Calculated mean nearest-neighbour distance, formation energy and density for crystals that contain vanadium

All 17 crystals that contain vanadium in the table were run with r2SCAN+D3(BJ) in the unnamed code, and the columns give mean nearest-neighbour distance, formation energy and density.

```
crystal     structure  mean nearest-neighbour distance (Å)  formation energy (eV/atom)  density (g/cm³)
ScVO4          I4_1/a                                1.801                       −3.14              4.3
YVO4           I4_1/a                                1.824                       −3.30              4.8
Ta3VO10            Pm                                1.836                       −2.90              6.7
YV3O6              R3                                1.993                       −2.92              5.2
Nb3VC2           P3m1                                2.140                       −0.56              7.4
V2Pd3S8         P-3m1                                2.180                       −0.72              3.9
V3GeS8           Immm                                2.319                       −0.80              3.7
VS2         CdI2 type                                2.336                       −1.07              3.8
VMo3S8             Pm                                2.381                       −0.91              4.6
VSi2           P6_222                                2.459                       −0.53              4.8
VMo3Te4S4          Pm                                2.499                       −0.62              6.3
VW3Te4S4           Pm                                2.502                       −0.52              7.8
V2Se           P4/nmm                                2.533                       −0.52              6.5
V2Al           I4/mmm                                2.549                       −0.22              5.2
Hf4Ta3VSi8       Pmm2                                2.595                       −0.37              9.8
V2In           I4/mmm                                2.611                       −0.02              7.7
TiV              Cmmm                                2.670                        0.14              5.6
```

TiV has the largest mean nearest-neighbour distance here (2.670 Å), and ScVO4 the smallest (1.801 Å). In general, a larger mean nearest-neighbour distance comes with a higher formation energy in this table. Compare VMo3S8 with Nb3VC2: VMo3S8 has the larger mean nearest-neighbour distance, 2.381 Å against 2.140 Å, while its formation energy of −0.91 eV/atom is lower than the −0.56 eV/atom of Nb3VC2.